For 16 films with (110) faces I calculated the work function and mean nearest-neighbour distance with PBEsol, using VASP, and collected the results below.

```
crystal         crystal structure                     film  work function (eV)  mean nearest-neighbour distance (Å)
Ac3Pb2(110)                     –  10 Å, Pb at the surface                4.23                               3.4079
Ca2MgHg(110)                    –  10 Å, Mg at the surface                3.29                               3.1803
Sn(110)                  I4_1/amd                   10.3 Å                4.26                               2.9654
Eu2TeS(110)                P4/mmm                    9.1 Å                3.00                               2.9359
Au2PdSn3(110)                   –  15 Å, Pd at the surface                4.27                               2.8272
Ta(110)                       bcc                    7.0 Å                4.88                               2.7839
AuSn3(110)                 P4/mmm                    6.3 Å                4.19                               2.7514
TaRe2(110)                 I4/mmm                   11.1 Å                4.81                               2.6376
Rh(110)                       fcc                   13.4 Å                4.78                               2.6117
CoW2(110)                       –  13 Å, Co at the surface                4.34                               2.5202
Al5Ni7Pt2(110)                  –  14 Å, Pt at the surface                5.29                               2.4330
Al2Ni3Pt(110)                   –  12 Å, Pt at the surface                5.27                               2.4318
Fe(110)                       bcc                    9.9 Å                4.93                               2.4055
Al7As5N2(110)                   –   14 Å, N at the surface                4.75                               2.2363
MgTa2CdN4(110)                  –   9 Å, Cd at the surface                2.84                               2.1271
HfTiCN(110)                P4/mmm                   11.0 Å                3.08                               2.1253
```

Within this table, knowing the mean nearest-neighbour distance doesn't help much in guessing the work function.